Computed maximum zone-centre phonon frequency without LO shift, longitudinal speed of sound and shear modulus for crystals that contain bismuth

The table gives the maximum zone-centre phonon frequency without LO shift, longitudinal speed of sound and shear modulus of 8 crystals that contain bismuth, all of which I computed at the MACE-MPA-0 level using MACE.

```
crystal      structure  max. phonon at Γ, no LO shift (cm⁻¹)  longitudinal speed of sound (km/s)  shear modulus (GPa)
Mg4Bi2O         I4/mmm                                383.89                                 3.5                 27.1
ScInBi2O6           R3                                575.63                                 4.2                 37.1
InBiSbAs           R3m                                121.53                                 2.8                 11.8
InBi       zinc blende                                137.52                                 2.7                 12.5
ZnSiBiSb    I2_12_12_1                                298.82                                 3.4                 15.1
NaLiBi2O6         Cmmm                                597.70                                 4.9                 45.0
LuIn2BiO6        P-3m1                                603.64                                 5.1                 51.6
Ca8Bi3PO2         Amm2                                350.68                                 4.3                 29.6
```

As a rule, though not without exceptions, the crystals with a higher longitudinal speed of sound are also those whose shear modulus is higher. Compare InBiSbAs and InBi. The longitudinal speed of sound of InBiSbAs is higher (2.8 km/s against 2.7 km/s), but its shear modulus is lower (11.8 GPa against 12.5 GPa), contrary to the tendency.

I find a mean longitudinal speed of sound of 4.4 km/s for the 5 crystals that contain oxygen, and of 3.0 km/s for all others. LuIn2BiO6 shows the highest longitudinal speed of sound in the table, 5.1 km/s, while InBi shows the lowest, 2.7 km/s.

The calculations say nothing about whether each of these crystals can be produced, and some have so far only been described on paper.